## Results for crystals of space group P-3m1: minimum optical phonon frequency and density

The table lists the minimum optical phonon frequency and density of 12 crystals of space group P-3m1, calculated with r2SCAN in VASP.

\begin{tabular}{lrr}
\hline
crystal & min. optical phonon at Γ (cm⁻¹) & density (g/cm³) \\
\hline
Sn3SeS2 & -63 & 5.44 \\
Sn2PbSe3 & -47 & 6.75 \\
GaInAg2O4 & 13 & 7.20 \\
Pb3Te2Se & 20 & 8.02 \\
AlAuTe2 & 48 & 8.10 \\
Ca2MgSe3 & 91 & 3.90 \\
CaBe2As2 & 94 & 3.90 \\
Sr2CaO3 & 101 & 4.52 \\
Mg2CdN2 & 103 & 4.97 \\
Gd2O3 & 104 & 8.47 \\
Al3Pt2 & 113 & 9.83 \\
Al3Co2 & 208 & 4.96 \\
\hline
\end{tabular}

The mean density was 4.11 g/cm³ for the 3 crystals that contain calcium and 7.08 g/cm³ for all other entries. Across the entries, the density and the minimum optical phonon frequency varied without a clear pattern between them.

Imaginary phonon frequencies were reported with a minus sign in the table. Their presence meant the structure could not be stable in this form.